Below are PBE+D3(BJ) values of formation energy, density of states near the Fermi level and volume per atom for 7 crystals that contain antimony, obtained with VASP.

| crystal | structure | formation energy (eV/atom) | DOS within 0.2 eV of the Fermi level (states/eV per atom) | volume per atom (Å³) |
|---|---|---|---|---|
| NbBi2SbI2 | P-6m2 | 0.0495 | 0.7 | 28.4 |
| Sb2Te3 | Immm | −0.0115 | 0.6 | 30.5 |
| AuSbS2 | P4mm | −0.0783 | 0.2 | 21.5 |
| GeBiSbSe4 | R3m | −0.0871 | 0.4 | 24.2 |
| AgSbPCl | Amm2 | −0.1715 | 0.2 | 21.3 |
| VSbAs2Cl2 | P3m1 | −0.2161 | 0.5 | 20.7 |
| NbSbBr | R3m | −0.3709 | 0.6 | 23.8 |

Crystals with a higher formation energy mostly have a larger volume per atom as well. The trend does not hold for AgSbPCl and NbSbBr: with a higher formation energy (−0.1715 eV/atom against −0.3709 eV/atom), AgSbPCl has a smaller volume per atom (21.3 Å³ against 23.8 Å³). The formation energy is highest for NbBi2SbI2, at 0.0495 eV/atom, and lowest for NbSbBr, at −0.3709 eV/atom.